Using VASP 6.6.1 at the PBEsol level, we computed the density, mean nearest-neighbour distance and net spin moment per atom of 9 crystals that contain titanium. The table collects these results.

\begin{tabular}{lrrrr}
\hline
crystal & structure & density (g/cm³) & mean nearest-neighbour distance (Å) & net moment per atom (μB) \\
\hline
TiVO4 & P2\_1 & 4.11 & 1.89 & 0.2 \\
ScTiAl2O6 & R3 & 4.18 & 1.91 & 0.1 \\
Ti2MnCuO6 & R3 & 5.12 & 1.91 & 0.4 \\
Ti3O5 & Cmcm & 4.08 & 1.92 & 0.2 \\
TiCrN2 & P-6 & 5.76 & 1.96 & 0.0 \\
SrTi3O6 & R32 & 4.87 & 1.99 & 0.2 \\
TiCr2MoN4 & Pmm2 & 7.23 & 2.05 & 0.0 \\
BaEuTi2O6 & P4/mmm & 6.58 & 2.11 & 0.7 \\
TiVCo4Sn2 & P4/mmm & 8.93 & 2.58 & 0.6 \\
\hline
\end{tabular}

- Crystals with a larger mean nearest-neighbour distance mostly have a higher density as well, although this is a tendency rather than a strict rule.
- Compare Ti3O5 with ScTiAl2O6. Although Ti3O5 has the larger mean nearest-neighbour distance of the two (1.92 Å against 1.91 Å), its density of 4.08 g/cm³ is lower than the 4.18 g/cm³ of ScTiAl2O6.
- Split the table into the 6 crystals that contain oxygen and the rest. The mean density is 4.82 g/cm³ in the first group and 7.31 g/cm³ in the second.